For 10 point defects in crystals that contain gallium, the table gives change in volume per atom and distance to the site's neighbours as calculated with MACE-MPA-0 in MACE 0.3.16.

```
crystal     crystal structure                                             defect  change in volume (%)  mean distance to neighbours (Å)
Al5GaAs2P4               P3m1                         Si-doped, cell of 48 atoms                 -0.62                            2.363
Ba2TaGaO6               Fm-3m                         Na-doped, cell of 40 atoms                 -1.13                            2.873
Nb3Ga                   Pm-3n                                             25% Cd                  2.24                            2.994
GaIn3SbP3                 R3m                         Sn-doped, cell of 32 atoms                  1.52                            2.663
Ga2SbAs                 P-4m2  12.5% Sn, +2.4% biaxial strain in the (001) plane                  0.17                            2.638
GaN               zinc blende                         Se-doped, cell of 32 atoms                  1.92                            2.167
YSc4GaN6                 P2/m                                           12.5% Zr                  0.74                            2.250
AlGaInSb3                Pmm2                         Se-doped, cell of 24 atoms                 -1.58                            2.633
AlGaInN3                 P3m1                         Pb-doped, cell of 36 atoms                  3.51                            2.285
AlGa2InO6                  Cm                         Co-doped, cell of 30 atoms                  0.48                            1.891
```

The change in volume per atom does not follow the distance to the site's neighbours in any clear way across these crystals.